Listed here are the ionisation energy, electron affinity and surface energy of 6 films that contain antimony. Each value was computed with PBE in VASP.

```
crystal	crystal structure	film	ionisation energy (eV)	electron affinity (eV)	surface energy (J/m²)
NaSb(001)	P2_1/c	5.6 Å	3.633	2.457	0.18
AgSbTeSe(11-20)	P3m1	6.4 Å	4.624	4.454	0.23
KSb2(010)	C2/m	6.3 Å	2.502	2.380	0.26
ZnSb(010)	Pbca	7.8 Å	4.520	4.340	0.33
AlGa2Sb2As(11-20)	P3m1	4.3 Å	5.062	3.754	0.38
Al4SbAs3(010)	Cm	6.2 Å	5.213	4.989	0.67
```

The electron affinity is largest for Al4SbAs3(010) (4.989 eV) and smallest for KSb2(010) (2.380 eV). Where the electron affinity is larger, the ionisation energy is mostly higher as well. Compare AgSbTeSe(11-20) and AlGa2Sb2As(11-20). The electron affinity is larger for AgSbTeSe(11-20) (4.454 eV) than for AlGa2Sb2As(11-20) (3.754 eV). The ionisation energy is lower for AgSbTeSe(11-20) (4.624 eV) than for AlGa2Sb2As(11-20) (5.062 eV).